# Point defects in crystals that contain gallium: maximum shift of a host atom and defect formation energy

This table contains 13 point defects in crystals that contain gallium. Their maximum shift of a host atom and defect formation energy were not taken from experiment but calculated with PBE in the unnamed code.

| crystal | crystal structure | defect | max. shift of a host atom (Å) | defect formation energy (eV) |
|---|---|---|---|---|
| GaAlAs2 | P-4m2 | Al-on-Ga antisite, cell of 64 atoms | 0.01 | −0.289 |
| AlGaCu2S4 | I-4 | Cu vacancy (site 2 of 2), cell of 31 atoms | 0.08 | 0.773 |
| Ga3InAs4 | Amm2 | As vacancy (next to 4 Ga), cell of 31 atoms | 0.55 | 3.106 |
| GaInN2 | Cm | Ga interstitial, cell of 37 atoms | 0.23 | 5.295 |
| AlGa2N3 | Cm | N vacancy (site 3 of 6), cell of 35 atoms | 0.09 | 3.532 |
| Al3GaO6 | R3 | Ga-on-Al antisite (site 2 of 3), cell of 70 atoms | 0.08 | 3.050 |
| TiGaCl6 | – | Cl-on-Ga antisite, sheet, cell of 32 atoms | 0.56 | 2.905 |
| ScGaCu2O4 | P-3m1 | Ga interstitial, cell of 33 atoms | 1.69 | 2.438 |
| Sc2GaN3 | P3m1 | Sc vacancy (site 3 of 4), cell of 35 atoms | 0.19 | 9.796 |
| GaInP2 | Pmn2_1 | Ga-on-P antisite (next to 3 Ga and 1 In), −2.25% biaxial strain in the (001) plane, cell of 32 atoms | 0.23 | 2.290 |
| ScGa2InSe6 | P-3m1 | In interstitial, cell of 41 atoms | 3.76 | −1.189 |
| AlGa2As3 | I-4m2 | Al-on-Ga antisite, cell of 54 atoms | 0.01 | −0.284 |
| AlGa5As6 | R3 | Ga-on-Al antisite, cell of 48 atoms | 0.01 | 0.275 |

No clear relation between the maximum shift of a host atom and the defect formation energy is seen in this table. The 3 crystals that contain nitrogen have a mean defect formation energy of 6.208 eV, the remaining ones a mean of 1.307 eV. All defects are treated as neutral. Their energies refer to atoms exchanged with the pure elements.